Calculations with RPBE+D3 in GPAW 26.7.0 give the band gaps shown here. The set holds 14 crystals that contain oxygen. Each crystal structure was first relaxed with PBE, then used in these calculations. One column is different. The mean atomic mass comes from the formula, not from the calculations.

| crystal | structure | mean atomic mass (u) | band gap (eV) |
|---|---|---|---|
| CdO | zinc blende | 64.2 | 0.00 |
| In2O3 | C2/m | 55.5 | 0.75 |
| KLaSn2O6 | Amm2 | 51.1 | 1.24 |
| LuAlO3 | I4/mcm | 50.0 | 4.12 |
| LaLuAl2O6 | I-42m | 46.4 | 3.95 |
| GeSnO4 | P2_1 | 42.6 | 2.49 |
| Sn2CO6 | C222 | 38.4 | 1.69 |
| Al3InO6 | R3 | 29.2 | 3.63 |
| MgGeO3 | R32 | 29.0 | 2.82 |
| RbBe2BO3F2 | R32 | 22.3 | 6.21 |
| Al2O3 | C2/m | 20.4 | 4.41 |
| NaO | P-62m | 19.5 | 1.98 |
| Na2CO3 | C2/m | 17.7 | 4.17 |
| CaBHO3 | P2_1/c | 16.6 | 5.24 |

Compare the two ends. RbBe2BO3F2 shows the largest band gap, 6.21 eV. CdO shows the smallest band gap, 0.00 eV. As a rule, a higher mean atomic mass goes with a smaller band gap. Some crystals may not follow it. LuAlO3 goes against this. Its mean atomic mass is higher than that of NaO, 50.0 u against 19.5 u. Yet its band gap is larger: 4.12 eV against 1.98 eV. Group the crystals by whether they contain tin. There are 3 that do, with a mean band gap of 1.81 eV. The others have a mean of 3.39 eV.